I ran PET-OMat-S calculations in UPET for 16 crystals that contain nitrogen, and the table gives the density, mean nearest-neighbour distance and formation energy that came out of them. I did not calculate the mean atomic mass. It comes directly from the chemical formula.

| crystal | structure | density (g/cm³) | mean atomic mass (u) | mean nearest-neighbour distance (Å) | formation energy (eV/atom) |
|---|---|---|---|---|---|
| Sr2Tl2PN | Pmmm | 5.95 | 104.83 | 2.6335 | −0.079 |
| Hf3CN2 | P2_1/m | 13.30 | 95.92 | 2.2637 | −1.592 |
| YSc2Ga2N5 | R-3m | 5.63 | 38.83 | 2.2353 | −1.094 |
| Sc2TiN3 | P-3m1 | 4.62 | 29.97 | 2.1902 | −1.911 |
| Re2N | P6_3/mmc | 18.34 | 128.81 | 2.1823 | −0.028 |
| ZrTi2CN2 | P3m1 | 5.86 | 37.83 | 2.1762 | −1.465 |
| TiNb2N3 | P-3m1 | 7.23 | 45.95 | 2.1743 | −1.206 |
| Sc2AlGaN4 | C2/m | 4.88 | 30.33 | 2.1380 | −1.253 |
| ScN | zinc blende | 3.34 | 29.48 | 2.1199 | −1.666 |
| Sc3AlN4 | P-6m2 | 3.53 | 27.23 | 2.1119 | −1.651 |
| Ti2VMo2N5 | I4mm | 7.00 | 40.86 | 2.0913 | −0.999 |
| Mg4VN4 | P-43m | 3.03 | 22.69 | 2.0606 | −0.395 |
| V3CN2 | P-3m1 | 6.01 | 32.14 | 2.0552 | −0.844 |
| ZrTi2V2N5 | Cm | 6.00 | 35.89 | 2.0444 | −1.441 |
| YAl5N6 | R3 | 3.65 | 25.65 | 1.9307 | −1.403 |
| Al4GaBN6 | Cm | 3.76 | 22.71 | 1.7956 | −1.115 |

I find the largest mean nearest-neighbour distance for Sr2Tl2PN, 2.6335 Å, and the smallest for Al4GaBN6, 1.7956 Å. On the whole, the mean atomic mass is higher where the mean nearest-neighbour distance is larger, though not in every case. The tendency does not hold for Sc2TiN3 and Ti2VMo2N5. The mean nearest-neighbour distance of Sc2TiN3 is 2.1902 Å and that of Ti2VMo2N5 is 2.0913 Å, but the mean atomic mass of Sc2TiN3, 29.97 u, is lower than the 40.86 u of Ti2VMo2N5. In mean nearest-neighbour distance, Hf3CN2 and YSc2Ga2N5 are nearly twins (2.2637 Å and 2.2353 Å). In mean atomic mass they are not, with 95.92 u for Hf3CN2 and 38.83 u for YSc2Ga2N5.